Numerical results for crystals that contain arsenic: densities of states near the Fermi level

Listed below are 13 crystals that contain arsenic with their densities of states near the Fermi level, calculated in Elk at the LDA level. The structures used here come from a prior relaxation with PBE. The calculations do not determine the mean atomic mass, which the formula gives.

| crystal | DOS within 0.2 eV of the Fermi level (states/eV per atom) | mean atomic mass (u) |
|---|---|---|
| GaInSbAs (R3m) | 0.13 | 95.31 |
| ScAs (rock salt) | 0.14 | 59.94 |
| LaPd2As2 (P4/mmm) | 0.38 | 100.32 |
| TaAs (P-62m) | 0.39 | 127.94 |
| BaPd2As2 (P4/mmm) | 0.41 | 100.00 |
| Ba3Hg3As2P (P-6) | 0.43 | 132.73 |
| AlAs (rock salt) | 0.43 | 50.95 |
| GaSbAs2 (P-4m2) | 0.48 | 85.33 |
| LaRu2As2 (I4/mmm) | 0.55 | 98.18 |
| InAs (rock salt) | 0.61 | 94.87 |
| SrNi2As2 (I4/mmm) | 0.65 | 70.97 |
| BaCr2As2 (I4/mmm) | 0.74 | 78.23 |
| WAs (wurtzite) | 0.97 | 129.38 |

The density of states near the Fermi level is highest for WAs, at 0.97 states/eV per atom, and lowest for GaInSbAs, at 0.13 states/eV per atom. The mean atomic mass and the density of states near the Fermi level appear unrelated in these data.